Calculated formation energy and effective electron mass for crystals that contain indium

The following table covers 7 crystals that contain indium and gives their formation energy and effective electron mass as calculated with r2SCAN in VASP. Unlike the other columns, the mean atomic mass follows from the formula rather than from the calculations.

| crystal | formation energy (eV/atom) | mean atomic mass (u) | electron mass (mₑ) |
|---|---|---|---|
| AlIn4Sb5 (I-4m2) | -0.2349 | 109.51 | 0.02 |
| In5As2P3 (Cm) | -0.3760 | 81.69 | 0.05 |
| AlGaIn3As5 (R3m) | -0.4251 | 81.58 | 0.04 |
| AlInCu2Se4 (P-3m1) | -0.4655 | 73.10 | 0.32 |
| ScIn3O6 (R3) | -2.3456 | 48.54 | 0.29 |
| YSc2In2N5 (Imm2) | -1.2205 | 47.85 | 0.33 |
| NbInO4 (Cmmm) | -2.5005 | 45.29 | 0.72 |

NbInO4 has the largest effective electron mass in the table, at 0.72 mₑ, and AlIn4Sb5 the smallest, at 0.02 mₑ. A larger effective electron mass usually goes with a lower mean atomic mass in this set. Compare In5As2P3 and AlGaIn3As5. The effective electron mass of In5As2P3 is larger, 0.05 mₑ against 0.04 mₑ, yet its mean atomic mass of 81.69 u is higher than the 81.58 u of AlGaIn3As5. The mean effective electron mass is 0.13 mₑ over the 3 crystals that contain aluminium and 0.35 mₑ over the others.